## Computed formation energy and maximum atomic spin moment for crystals of four elements

For this sheet I ran PBE calculations in VASP 6.6.1 on 11 crystals of four elements. The table gives the resulting formation energy and maximum atomic spin moment. Unlike the other columns, the mean atomic mass comes from the formula and not from any calculation.

| crystal | formation energy (eV/atom) | mean atomic mass (u) | max. spin moment of an atom (μB) |
|---|---|---|---|
| In2Fe2Rh2Pb3 (Fmmm) | 0.036 | 130 | 2.5 |
| Zr9Mn3NiW (P6_3/mmc) | -0.114 | 88 | 0.0 |
| MnCoCu3Pd3 (Pmm2) | -0.040 | 78 | 3.9 |
| Fe2PtBC (Cmcm) | 0.169 | 66 | 1.5 |
| YMn2Ge2C (P4/mmm) | -0.386 | 59 | 0.7 |
| Ti2Cr2Ni4Si7 (I4/mmm) | -0.493 | 42 | 0.0 |
| ScMn2SbO6 (Fm-3m) | -1.533 | 37 | 4.6 |
| TiCr4CN4 (P3m1) | -0.536 | 32 | 0.2 |
| Li2CrCoP2 (P-4m2) | -0.637 | 31 | 1.7 |
| Li8ZnFeGe3 (R3c) | -0.278 | 30 | 2.6 |
| Mg2TiMnO6 (P4/mmm) | -2.124 | 25 | 2.6 |

The formation energy ranges from -2.124 eV/atom for Mg2TiMnO6 up to 0.169 eV/atom for Fe2PtBC. In most cases, the crystal with the higher mean atomic mass also has the higher formation energy. The tendency does not hold for ScMn2SbO6 and Li8ZnFeGe3: although the mean atomic mass of ScMn2SbO6 (37 u) is higher than that of Li8ZnFeGe3 (30 u), the formation energy of ScMn2SbO6 (-1.533 eV/atom) is lower than that of Li8ZnFeGe3 (-0.278 eV/atom). Averaged over the 3 crystals that contain iron, the formation energy is -0.024 eV/atom. The remaining crystals average -0.733 eV/atom.